A table of computed maximum shift of a host atom, density of states near the Fermi level and outward shift of the neighbours for point defects in crystals that contain germanium

Computed values of the maximum shift of a host atom, density of states near the Fermi level and outward shift of the neighbours are given for 18 point defects in crystals that contain germanium. We used PBEsol within GPAW.

| crystal | crystal structure | defect | max. shift of a host atom (Å) | DOS within 0.4 eV of the Fermi level (states/eV per atom) | mean outward shift of neighbours (Å) |
|---|---|---|---|---|---|
| FeCo2Ge | Heusler | Co-on-Ge antisite, cell of 32 atoms | 0.1 | 0.8 | 0.04 |
| HfTi3Ge4 | Pmmm | Hf-on-Ti antisite (next to 8 Ge and 4 Ti), cell of 32 atoms | 0.1 | 0.6 | 0.05 |
| NiRuGe4 | R-3m | Ge-on-Ni antisite, cell of 24 atoms | 0.2 | 0.5 | 0.16 |
| Ti4Si7Ge | C2 | Ge-on-Ti antisite (site 1 of 3), cell of 24 atoms | 0.2 | 0.4 | 0.11 |
| NbMoGe4 | Pmc2_1 | Nb vacancy, cell of 23 atoms | 0.3 | 0.4 | -0.02 |
| Al2Ga2PdGe | R3m | Ga-on-Al antisite (10-fold site), cell of 24 atoms | 0.0 | 0.3 | 0.01 |
| SiGeSn | P3m1 | Ge vacancy (next to 3 Si and 1 Sn), cell of 23 atoms | 2.3 | 0.3 | -0.54 |
| Ge3Sn | P-4m2 | Ge vacancy (next to 2 Ge and 2 Sn), cell of 31 atoms | 0.5 | 0.3 | -0.40 |
| SiGe2Sn | R3m | Sn vacancy, cell of 27 atoms | 0.7 | 0.2 | -0.54 |
| CaGaGe | P6_3/mmc | Ge-on-Ga antisite, cell of 36 atoms | 0.4 | 0.2 | 0.09 |
| Ge2Se3S | – | Se vacancy (site 1 of 3), sheet, cell of 35 atoms | 0.3 | 0.2 | 0.28 |
| Si2GeC | P3m1 | Ge vacancy (site 2 of 3), cell of 35 atoms | 1.6 | 0.2 | -0.56 |
| Si3Ge2C | P3m1 | C vacancy, cell of 23 atoms | 1.3 | 0.2 | -1.29 |
| SiGe2C | P3m1 | C vacancy, cell of 35 atoms | 1.5 | 0.2 | -0.24 |
| Si2Ge5C | P3m1 | C-on-Si antisite (site 1 of 2), cell of 32 atoms | 0.3 | 0.1 | -0.28 |
| Si4GeSnC4 | P3m1 | C vacancy (site 1 of 4), cell of 29 atoms | 1.3 | 0.1 | -0.25 |
| Si4Ge3C | R3m | Ge-on-Si antisite (site 3 of 4), cell of 32 atoms | 0.1 | 0.1 | 0.04 |
| GeSn | wurtzite | Sn-on-Ge antisite, cell of 36 atoms | 0.1 | 0.1 | 0.12 |

The outward shift of the neighbours spans from -1.29 Å for the C vacancy in Si3Ge2C to 0.28 Å for the Se vacancy in Ge2Se3S. We observe an inverse trend between the maximum shift of a host atom and the outward shift of the neighbours. Exceptions may occur. The trend does not hold for the Se vacancy in Ge2Se3S and the Ga-on-Al antisite in Al2Ga2PdGe. The Se vacancy in Ge2Se3S has a maximum shift of a host atom of 0.3 Å, which is larger than the 0.0 Å of the Ga-on-Al antisite in Al2Ga2PdGe. Its outward shift of the neighbours of 0.28 Å is still larger than the 0.01 Å of the Ga-on-Al antisite in Al2Ga2PdGe.